Results for crystals that contain strontium: band gaps

The table lists band gaps for 10 crystals that contain strontium, calculated with HSE06 in the unnamed code. The crystal structures come from an earlier relaxation with r2SCAN. Mean atomic masses come from the chemical formulas, not from the calculations.

```
crystal	band gap (eV)	mean atomic mass (u)
SrPdP (P6_3/mmc)	0.000	75
SrRuO3 (Imma)	0.000	47
SrCaHf2O6 (Fm-3m)	5.341	58
BaSrHf2O6 (P4/mmm)	5.255	68
SrNb2PbO6 (P4/mmm)	0.000	58
SrTi2PbO6 (Amm2)	3.588	49
SrCaTi2O6 (Fm-3m)	3.372	32
Sr2NiTeO6 (I4/m)	3.692	46
BaSrTi2O6 (Amm2)	3.568	42
SrAs2O6 (P-31m)	5.595	37
```

No clear trend links mean atomic mass to band gap in this table.